**Point defects in crystals that contain lithium: maximum shift of a host atom and defect formation energy**

Calculated maximum shift of a host atom and defect formation energy are tabulated for 11 point defects in crystals that contain lithium. Calculations were done with PBE in SIESTA 5.4.2.

```
crystal     crystal structure                                                               defect  max. shift of a host atom (Å)  defect formation energy (eV)
LiH2BrO                  Cmcm                                     O interstitial, cell of 41 atoms                          0.534                          0.54
Li2Si                    R-3m                   Si-on-Li antisite (11-fold site), cell of 24 atoms                          0.401                          0.83
LiBr                rock salt                                         Br vacancy, cell of 53 atoms                          0.066                          0.98
LiPtF6                    R-3                                     F interstitial, cell of 33 atoms                          0.540                          1.17
Li15Si4                 I-43d                          Li vacancy (13-fold site), cell of 37 atoms                          0.414                          1.32
Li2CuO2                  Immm                                         Cu vacancy, cell of 24 atoms                          0.338                          1.51
LiTi2O4                spinel                                         Ti vacancy, cell of 27 atoms                          0.266                          3.19
LiAl2Ir               Heusler                                         Ir vacancy, cell of 31 atoms                          0.069                          3.33
Li16Nb2N8O                R-3                                    Cu interstitial, cell of 28 atoms                          1.131                          3.86
KLiTe                  P4/nmm  Te vacancy, −1% biaxial strain in the (001) plane, cell of 23 atoms                          0.148                          4.29
Li3VO4                 Pmn2_1                                   Li-on-V antisite, cell of 32 atoms                          1.597                         10.39
```

At 10.39 eV, the defect formation energy of the Li-on-V antisite in Li3VO4 is the highest in the table. The lowest is that of the O interstitial in LiH2BrO, at 0.54 eV. The maximum shift of a host atom and the defect formation energy appear unrelated here. Only neutral defects are treated, and their energies refer to atoms exchanged with the pure elements.